The table that follows reports the surface energy and mean nearest-neighbour distance of 16 films that contain tin, each calculated with PET-OMat-S in UPET 0.3.1.

| crystal | crystal structure | film | surface energy (J/m²) | mean nearest-neighbour distance (Å) |
|---|---|---|---|---|
| SiGeSnN4(010) | P2_1/m | 4.7 Å | 1.86 | 1.78 |
| Sn3N4(0001) | P6_3/m | 5.2 Å | 1.54 | 2.02 |
| HfSnO4(010) | Cmmm | 3.4 Å | 1.88 | 2.05 |
| SnGeSiC(11-20) | P3m1 | 7.4 Å | 0.79 | 2.06 |
| PtSnSe(001) | P2_13 | 6.4 Å | 0.33 | 2.54 |
| Ni3Sn4(001) | C2/m | 15.3 Å | 0.85 | 2.58 |
| PtSn4(001) | Ccce | 6.5 Å | 0.54 | 2.67 |
| Ge2SnTe2Se(11-20) | P3m1 | 6.3 Å | 0.34 | 2.68 |
| SrSnS2(010) | P2_1/c | 11.7 Å | 0.21 | 2.72 |
| CdSnSb2(11-20) | R3m | 9.4 Å | 0.31 | 2.82 |
| CuAg2Sn(100) | Pmmn | 6.9 Å | 0.66 | 2.83 |
| Na2LiSn(10-10) | P6_3/mmc | 4.3 Å | 0.45 | 2.88 |
| Mg2Sn(111) | antifluorite | 7.8 Å | 0.43 | 2.89 |
| SnPb4TeSe4(010) | R3m | 8.7 Å | 0.21 | 2.89 |
| SnSb(001) | rock salt | 12.4 Å | 0.17 | 2.97 |
| CdSn2Te3(10-10) | P-3m1 | 15.5 Å | 0.20 | 2.99 |

There is a broad tendency for the surface energy to be lower in crystals whose mean nearest-neighbour distance is larger. Compare CuAg2Sn(100) with PtSnSe(001). The mean nearest-neighbour distance is larger for CuAg2Sn(100) (2.83 Å against 2.54 Å), but the surface energy of CuAg2Sn(100) is higher (0.66 J/m² against 0.33 J/m²).